Computed band gaps across crystals of space group P-4m2 that contain germanium

Using revPBE in FLEUR MaX-R8.1, the band gaps were calculated for 6 crystals of space group P-4m2 that contain germanium, and the results are tabulated below. Structures come from an earlier relaxation with PBE. Mean atomic masses are given for reference and follow from the formulae.

```
crystal	band gap (eV)	mean atomic mass (u)
HfGeO4	1.03	52.5
Ge3C	0.00	57.5
SiGe3	0.21	61.5
Ge3Sn	0.00	84.1
SiGe2Pb	0.00	95.1
Ti2Pt2SiGe	0.88	97.8
```

The data show no evident relation between the band gap and the mean atomic mass.